The following table gives minimum direct gap, ionisation energy and electron affinity for 15 films with (111) faces. The values were obtained from r2SCAN calculations performed with VASP. Prior to these calculations, all structures were relaxed using PBEsol.

| crystal | crystal structure | film | minimum direct gap (eV) | ionisation energy (eV) | electron affinity (eV) |
|---|---|---|---|---|---|
| Mg2Si(111) | antifluorite | 18.3 Å | 1.446 | 3.327 | 2.68 |
| C(111) | diamond | 6.2 Å, H-capped | 3.333 | 3.893 | 0.56 |
| Ca2OsH6(111) | Fm-3m | 16.5 Å | 3.099 | 3.924 | 0.82 |
| Si(111) | diamond | 12.5 Å, H-capped | 2.081 | 4.927 | 3.74 |
| Si3H(111) | – | 9 Å, H-capped, H at the surface | 2.182 | 4.971 | 3.63 |
| Ag2O(111) | – | 11 Å, O at the surface | 0.608 | 5.075 | 4.47 |
| Ag8SeO3(111) | – | 11 Å, Se at the surface | 0.880 | 5.246 | 4.37 |
| Cs2SnI6(111) | Fm-3m | 20.0 Å | 0.448 | 5.836 | 5.39 |
| Si3Cl(111) | – | 9 Å, H-capped, Cl at the surface | 1.872 | 5.905 | 4.75 |
| CaClF(111) | – | 8 Å, F at the surface | 5.718 | 6.549 | 1.09 |
| CaICl(111) | – | 8 Å, I at the surface | 4.963 | 7.431 | 2.67 |
| CaCl2(111) | fluorite | 7.6 Å | 5.914 | 7.682 | 1.77 |
| SrF2(111) | – | 10 Å, F at the surface | 7.357 | 8.152 | 0.87 |
| CaF2(111) | fluorite | 12.5 Å | 7.850 | 8.511 | 0.87 |
| Sr3Cl2F4(111) | – | 10 Å, Cl at the surface | 5.966 | 8.999 | 3.03 |

In terms of minimum direct gap, CaF2(111) (7.850 eV) and Cs2SnI6(111) (0.448 eV) mark the two ends of the range. A larger electron affinity is, for the most part, accompanied by a smaller minimum direct gap. The tendency does not hold for Sr3Cl2F4(111) and Ca2OsH6(111). Although Sr3Cl2F4(111) has a larger electron affinity (3.03 eV, against 0.82 eV for Ca2OsH6(111)), its minimum direct gap of 5.966 eV is larger than the 3.099 eV of Ca2OsH6(111). Although their electron affinity is almost equal, at 2.68 eV for Mg2Si(111) and 2.67 eV for CaICl(111), the two differ markedly in minimum direct gap: 1.446 eV against 4.963 eV.